### Crystals of space group Fm-3m compared by shear modulus, mean nearest-neighbour distance and band gap

We ran r2SCAN calculations in VASP for 10 crystals of space group Fm-3m, and the table gives their shear modulus, mean nearest-neighbour distance and band gap.

| crystal | shear modulus (GPa) | mean nearest-neighbour distance (Å) | band gap (eV) |
|---|---|---|---|
| Rb2TaNbO6 | 133 | 2.1870 | 2.1 |
| Sr2NbAlO6 | 117 | 2.0873 | 3.5 |
| Sr2TiSnO6 | 106 | 2.1345 | 3.6 |
| Fe3Ni | 90 | 2.4681 | 0.0 |
| Ba2InOsO6 | 86 | 2.1833 | 1.0 |
| Ba2YBiO6 | 76 | 2.2955 | 2.7 |
| Ba2NiWO6 | 71 | 2.1368 | 2.5 |
| InW3 | 58 | 2.8004 | 0.0 |
| NbAg3 | 35 | 2.8205 | 0.0 |
| CsRbCd2Br6 | 14 | 2.9927 | 1.4 |

No crystal here exceeds the shear modulus of Rb2TaNbO6, which is 133 GPa, and none falls below that of CsRbCd2Br6, which is 14 GPa. There is a tendency for the shear modulus to be lower in crystals whose mean nearest-neighbour distance is larger. An exception appears with Fe3Ni (mean nearest-neighbour distance 2.4681 Å, shear modulus 90 GPa) and Ba2NiWO6 (mean nearest-neighbour distance 2.1368 Å, shear modulus 71 GPa): the crystal with the larger mean nearest-neighbour distance, Fe3Ni, has the higher shear modulus. The same happens for Rb2TaNbO6 and Sr2TiSnO6. Although Rb2TaNbO6 has the larger mean nearest-neighbour distance of the two (2.1870 Å for Rb2TaNbO6, 2.1345 Å for Sr2TiSnO6), its shear modulus is higher, with 133 GPa against 106 GPa for Sr2TiSnO6. Averaged over the 6 crystals that contain oxygen, the shear modulus is 98 GPa, against 49 GPa for the rest.